### Results for films with (10-10) faces (band gap and ionisation energy)

Here are 8 films with (10-10) faces. For each I give the band gap and ionisation energy as I calculated them at the PW91 level with GPAW. Before these calculations I had relaxed the crystal structures with PBE.

```
crystal,crystal structure,film,band gap (eV),ionisation energy (eV)
AlN(10-10),–,"14 Å, Al at the surface",2.7,5.68
MgTe(10-10),wurtzite,8.0 Å,2.5,5.89
ZnTe(10-10),wurtzite,3.8 Å,2.1,5.48
CdZnS2(10-10),P6_3mc,6.9 Å,1.5,5.92
CdTe(10-10),wurtzite,8.1 Å,1.4,5.38
Al2GaB3P3N3(10-10),P31m,14.3 Å,1.4,4.95
Ga5InAs3P3(10-10),P31m,12.0 Å,1.3,5.21
Al4InN5(10-10),–,"14 Å, In at the surface",0.7,4.74
```

AlN(10-10) comes out on top in band gap at 2.7 eV, while Al4InN5(10-10) sits at the bottom with 0.7 eV. There is a loose tendency for crystals with a larger band gap to have a higher ionisation energy too. AlN(10-10) and CdZnS2(10-10) don't fit the trend. Although AlN(10-10) has the larger band gap (2.7 eV versus 1.5 eV), its ionisation energy is lower: 5.68 eV against 5.92 eV.